**Crystals that contain vanadium, with calculated degree of spin polarisation near the Fermi level and density of states near the Fermi level**

The table listed the degree of spin polarisation near the Fermi level and density of states near the Fermi level of 6 crystals that contain vanadium, calculated with BLYP in SIESTA. The mean atomic mass came from the formula alone and needed no calculation.

| crystal | degree of spin polarisation (%) | mean atomic mass (u) | DOS within 0.2 eV of the Fermi level (states/eV per atom) |
|---|---|---|---|
| V3CrO6 (R3) | 14 | 30 | 1.063 |
| K2VCS (P-6m2) | 54 | 35 | 0.724 |
| NbVO4 (Cmmm) | 85 | 35 | 0.609 |
| VO2 (P4_2/mnm) | 99 | 28 | 0.546 |
| TiVO4 (Cmmm) | 100 | 27 | 0.524 |
| HfVO4 (Cmmm) | 100 | 49 | 0.445 |

A higher degree of spin polarisation near the Fermi level mostly went together with a lower density of states near the Fermi level.